Table of electron affinity and minimum direct gap for films with (11-20) faces

The following data cover 14 films with (11-20) faces. For each, the table gives the electron affinity and minimum direct gap, calculated with HSE06@PBE in GPAW 26.7.0. All structures were first relaxed with PBEsol. Only then were the listed properties calculated, with a different method.

```
crystal	crystal structure	film	electron affinity (eV)	minimum direct gap (eV)
CdHgS2(11-20)	R3m	8.3 Å	4.39	2.0
AlGaAsP(11-20)	–	8 Å, P at the surface	3.96	2.1
Al2GaInN4(11-20)	P3m1	8.1 Å	3.79	2.4
Cd2TeSe(11-20)	R3m	6.7 Å	3.70	2.2
ZnCdSeS(11-20)	P3m1	6.0 Å	3.55	3.0
MgZnSe2(11-20)	P3m1	8.2 Å	3.32	3.4
SrZnCdAs2(11-20)	P3m1	8.6 Å	3.09	1.2
SiGe(11-20)	R-3m	5.9 Å, H-capped	2.96	2.1
ZnS(11-20)	wurtzite	3.8 Å	2.83	4.3
Li3AgPCl(11-20)	R3m	14.2 Å	2.61	2.3
SiGe2(11-20)	P3m1	4.0 Å, H-capped	2.56	2.8
LiYS2(11-20)	R-3m	7.7 Å	2.37	3.4
LaAgF4(11-20)	R-3m	8.3 Å	2.36	4.6
Y2O3(11-20)	P-3m1	7.3 Å	1.34	4.3
```

As a rule, crystals with a larger minimum direct gap have a smaller electron affinity, though the tendency is not strict. Compare Al2GaInN4(11-20) with SrZnCdAs2(11-20): the minimum direct gap of Al2GaInN4(11-20) is larger (2.4 eV against 1.2 eV), while its electron affinity is larger (3.79 eV against 3.09 eV). This runs against the tendency. Among these crystals the electron affinity is largest for CdHgS2(11-20) and smallest for Y2O3(11-20), with values of 4.39 eV and 1.34 eV. Of the crystals listed, 4 contain cadmium. Their mean electron affinity is 3.68 eV, while that of the others is 2.81 eV.